We consider 11 crystals that contain tantalum. Their densities of states near the Fermi level were calculated with VASP at the LAK level and are listed below. Before the present calculations, all structures were relaxed with r2SCAN. The mean atomic mass is included for reference. It is derived from the formula, not from the calculations.

| crystal | structure | mean atomic mass (u) | DOS within 0.2 eV of the Fermi level (states/eV per atom) |
|---|---|---|---|
| Ba2TaBiO6 | P4/mmm | 76.06 | 0.084 |
| Ta2NbN3 | P-6 | 82.80 | 0.086 |
| Ta4WN5 | P-6m2 | 97.77 | 0.219 |
| TaW6 | C2/m | 183.43 | 0.310 |
| ZrTaInC | P-6m2 | 99.75 | 0.353 |
| TaNbS5 | I4mm | 62.02 | 0.420 |
| TaNbO4 | Cmmm | 56.31 | 0.461 |
| ZrTaSi2 | Pmmm | 82.09 | 0.464 |
| MgTaInC | P-6m2 | 83.02 | 0.466 |
| TiTaSiC | R3m | 67.23 | 0.534 |
| TiTa3Mo4 | Cmm2 | 121.81 | 0.893 |

The highest density of states near the Fermi level is found for TiTa3Mo4 and the lowest for Ba2TaBiO6. Sorting the crystals by mean atomic mass gives no recognizable order in the density of states near the Fermi level. The mean atomic mass of Ta2NbN3, 82.80 u, lies close to that of ZrTaSi2, 82.09 u. The density of states near the Fermi level, however, is 0.086 states/eV per atom for Ta2NbN3 and 0.464 states/eV per atom for ZrTaSi2.